# Defect formation energy, gap between filled and empty levels, maximum shift of a host atom and outward shift of the neighbours for a set of point defects in crystals that contain silicon

Calculations with PBE, performed in GPAW 26.7.0, provide the defect formation energy, gap between filled and empty levels, maximum shift of a host atom and outward shift of the neighbours of the 9 point defects in crystals that contain silicon gathered in the following table.

| crystal | crystal structure | defect | defect formation energy (eV) | gap between filled and empty levels (eV) | max. shift of a host atom (Å) | mean outward shift of neighbours (Å) |
|---|---|---|---|---|---|---|
| SiGe | Pm | Si-on-Ge antisite (site 1 of 4), cell of 32 atoms | −0.1 | 0.366 | 0.0 | 0.0 |
| SiGe3 | P-4m2 | Ge-on-Si antisite, cell of 32 atoms | 0.0 | 0.172 | 0.0 | 0.0 |
| Si4Ge | R-3m | Si-on-Ge antisite, cell of 30 atoms | −0.1 | 0.551 | 0.0 | 0.0 |
| SiGe4 | R-3m | Si-on-Ge antisite (site 4 of 4), cell of 30 atoms | 0.0 | 0.197 | 0.0 | 0.0 |
| SiC | P6_3mc | C vacancy (site 3 of 3), cell of 47 atoms | 3.9 | 0.111 | 0.1 | 0.0 |
| RhSi | P2_13 | Si vacancy, cell of 31 atoms | 1.8 | 0.000 | 0.1 | 0.0 |
| Ge2SiN4 | R3m | Si vacancy (6-fold site), cell of 27 atoms | 9.3 | 0.000 | 0.2 | 0.1 |
| Si2SnC3 | Cm | Sn vacancy (site 2 of 2), cell of 23 atoms | 4.7 | 0.000 | 0.2 | 0.1 |
| Si2Ge | Pm | Ge vacancy (site 4 of 4), cell of 23 atoms | 3.0 | 0.000 | 0.3 | −0.1 |

A larger gap between filled and empty levels generally goes along with a smaller maximum shift of a host atom in this set. If we separate the 6 crystals that contain germanium from the rest, their mean gap between filled and empty levels is 0.214 eV, against 0.037 eV for the others. Each defect is treated as neutral, and its energy is defined relative to the pure elements, with which atoms are exchanged.